### Survey of mean nearest-neighbour distance, density of states near the Fermi level, density and formation energy in crystals that contain nickel

Calculations with PBEsol in VASP gave the mean nearest-neighbour distance, density of states near the Fermi level, density and formation energy of the 9 crystals that contain nickel shown below.

| crystal | mean nearest-neighbour distance (Å) | DOS within 0.2 eV of the Fermi level (states/eV per atom) | density (g/cm³) | formation energy (eV/atom) |
|---|---|---|---|---|
| Ca2MnNiO6 (P4/mmm) | 1.9844 | 0.68 | 4.731 | -1.98 |
| CoNiRuSi6 (Imm2) | 2.3187 | 0.35 | 5.345 | -0.48 |
| ZrNiSi2 (Pmc2_1) | 2.4355 | 0.57 | 5.814 | -0.52 |
| ZrTiNi4Si4 (Cmmm) | 2.3576 | 0.67 | 6.181 | -0.80 |
| Al2NiRu (P2_1) | 2.4371 | 0.48 | 6.841 | -0.54 |
| PrNi2B2C (I4/mmm) | 1.8596 | 1.67 | 7.467 | -0.50 |
| Ni2SeO (R-3m) | 2.1938 | 0.76 | 7.758 | -0.30 |
| Al2NiAu (P3m1) | 2.5364 | 0.40 | 8.772 | -0.16 |
| ZnNi (P4/mmm) | 2.4833 | 0.30 | 8.960 | -0.27 |

Of all entries, PrNi2B2C has the highest density of states near the Fermi level, at 1.67 states/eV per atom. ZnNi has the lowest, at 0.30 states/eV per atom. A larger mean nearest-neighbour distance generally goes with a lower density of states near the Fermi level. The trend does not hold for ZrNiSi2 against CoNiRuSi6. Although ZrNiSi2 has a larger mean nearest-neighbour distance, 2.4355 Å compared with 2.3187 Å, its density of states near the Fermi level of 0.57 states/eV per atom is higher than the 0.35 states/eV per atom of CoNiRuSi6. Calculations of this kind do not show whether all of these crystals can be made. Some exist only on paper.